Table of Poisson's ratio, Debye temperature, bulk modulus and lattice thermal conductivity at 300 K for crystals that contain magnesium

I used UPET 0.3.1 with PET-OMAD-S to calculate the Poisson's ratio, Debye temperature, bulk modulus and lattice thermal conductivity at 300 K of 7 crystals that contain magnesium, and the table lists the results.

| crystal | structure | Poisson's ratio | elastic Debye temperature (K) | bulk modulus (GPa) | lattice thermal conductivity at 300 K (W/(m K)) |
|---|---|---|---|---|---|
| CaMg2As2 | P-3m1 | 0.212 | 374 | 50.63 | 5.28 |
| MgTe | wurtzite | 0.356 | 182 | 36.25 | 8.48 |
| Mg3ZnSi2O8 | R-3m | 0.277 | 764 | 183.01 | 12.44 |
| MgCdO2 | I-42d | 0.373 | 344 | 110.38 | 13.64 |
| Mg3BeSe4 | P-43m | 0.326 | 281 | 51.86 | 14.35 |
| MgBe3Se4 | P-43m | 0.278 | 366 | 66.84 | 27.29 |
| MgGa2GeN4 | I-4 | 0.267 | 614 | 167.47 | 71.36 |

Where one crystal has a higher Poisson's ratio than another, its Debye temperature is in most cases lower. Compared with CaMg2As2, Mg3ZnSi2O8 has a higher Poisson's ratio, 0.277 against 0.212. Its Debye temperature, however, is higher: 764 K for Mg3ZnSi2O8 and 374 K for CaMg2As2.